In this exercise we look at 11 point defects in crystals that contain tellurium. Their defect formation energy and outward shift of the neighbours were calculated with PBE+D3(BJ), using VASP, and are listed in the table.

```
crystal,crystal structure,defect,defect formation energy (eV),mean outward shift of neighbours (Å)
WMoTeSe3,P3m1,"Te-on-W antisite, cell of 24 atoms",4.71,0.15
Rb2Te,antifluorite,"Rb vacancy, cell of 23 atoms",1.27,0.11
Pt3TeSe2S3,Cm,"S-on-Pt antisite (next to 3 S, 1 Se and 2 Te), cell of 27 atoms",1.72,0.08
Sb2Te3,R-3m,"Te-on-Sb antisite, cell of 35 atoms",1.08,0.04
BiSb3Te6,R3m,"Te-on-Sb antisite (site 2 of 3), cell of 30 atoms",0.76,0.03
BiTeCl,P6_3mc,"Bi-on-Te antisite, −1% biaxial strain in the (0001) plane, cell of 24 atoms",1.40,-0.03
Mo4Te2Se3S3,Pm,"Se vacancy (site 1 of 3), cell of 23 atoms",2.99,-0.03
Bi5SbTe8Se,Cm,"Se-on-Te antisite (site 6 of 8), cell of 30 atoms",-0.18,-0.05
BiSb3Te3Se3,R3m,"Se vacancy (site 2 of 3), cell of 29 atoms",1.71,-0.10
W4Te3S5,Pm,"Te vacancy (site 1 of 3), cell of 23 atoms",2.19,-0.13
Hf2TeSe3,P2_1/m,"Hf vacancy (next to 6 Se), cell of 23 atoms",6.11,-0.28
```

Comparing the outward shift of the neighbours with the defect formation energy does not reveal any clear pattern here. Of all the crystals listed, the Te-on-W antisite in WMoTeSe3 has the largest outward shift of the neighbours (0.15 Å) and the Hf vacancy in Hf2TeSe3 the smallest (-0.28 Å).